Crystals that contain bismuth: maximum zone-centre phonon frequency without LO shift, formation energy and density

We take 12 crystals that contain bismuth and compare their maximum zone-centre phonon frequency without LO shift, formation energy and density, calculated with PET-MAD-S 1.6 using UPET. The mean atomic mass is not a calculated result. It follows directly from the formula.

| crystal | max. phonon at Γ, no LO shift (cm⁻¹) | mean atomic mass (u) | formation energy (eV/atom) | density (g/cm³) |
|---|---|---|---|---|
| Bi2TeS2 (I4_1md) | 312.5 | 121.94 | -0.1590 | 5.8 |
| In2BiSbTe4 (C2/m) | 121.5 | 133.85 | -0.2677 | 6.7 |
| TaBiSe4 (I4_1/a) | 248.2 | 117.64 | -0.4490 | 7.1 |
| CuAgPdBi (F-43m) | 116.2 | 121.70 | 0.1181 | 11.2 |
| InIrBi (half-Heusler) | 130.1 | 172.01 | -0.1212 | 12.4 |
| Al2In2Bi3P (Pmm2) | 371.1 | 117.69 | -0.1095 | 6.2 |
| Ag5Bi3Sb4 (Pmm2) | 140.7 | 137.78 | 0.1806 | 9.1 |
| In5BiSb3P (R3m) | 300.8 | 117.93 | -0.1929 | 5.8 |
| InAu3Bi4 (P-3m1) | 133.9 | 192.71 | -0.0019 | 11.8 |
| InCu3AuBi (P-6m2) | 178.3 | 118.57 | 0.2144 | 10.9 |
| Na2AgBi3S6 (C2/m) | 256.2 | 81.10 | -0.7162 | 5.8 |
| BaBi2 (P6/mmm) | 82.6 | 185.10 | -0.7207 | 7.7 |

Looking at maximum zone-centre phonon frequency without LO shift, the range runs from 82.6 cm⁻¹ for BaBi2 up to 371.1 cm⁻¹ for Al2In2Bi3P. On the whole, the crystals with a higher density are the ones with a lower maximum zone-centre phonon frequency without LO shift. Compare InAu3Bi4 and BaBi2. The density of InAu3Bi4 is higher (11.8 g/cm³ against 7.7 g/cm³), but its maximum zone-centre phonon frequency without LO shift is higher (133.9 cm⁻¹ against 82.6 cm⁻¹). A further case that does not fit is InCu3AuBi against In2BiSbTe4. Here InCu3AuBi has the higher density, 10.9 g/cm³ to 6.7 g/cm³, but its maximum zone-centre phonon frequency without LO shift is higher, 178.3 cm⁻¹ to 121.5 cm⁻¹.